The table below gives the lattice parameter a and shear modulus of 7 crystals of space group I-4m2 that contain carbon, calculated with PBEsol in VASP 6.6.1.

| crystal | a (Å) | shear modulus (GPa) |
|---|---|---|
| Ge5C | 3.739 | 54.08 |
| Si5C | 3.569 | 69.25 |
| Si2C | 3.244 | 71.90 |
| TiSi2C3 | 3.145 | 81.80 |
| Si2PbC3 | 3.267 | 120.46 |
| Si4SnC5 | 3.173 | 154.85 |
| WMoC | 4.273 | 190.26 |

Sorting the table by lattice parameter a does not put the shear modulus in any recognisable order. The highest shear modulus in the table belongs to WMoC, at 190.26 GPa, and the lowest to Ge5C, at 54.08 GPa.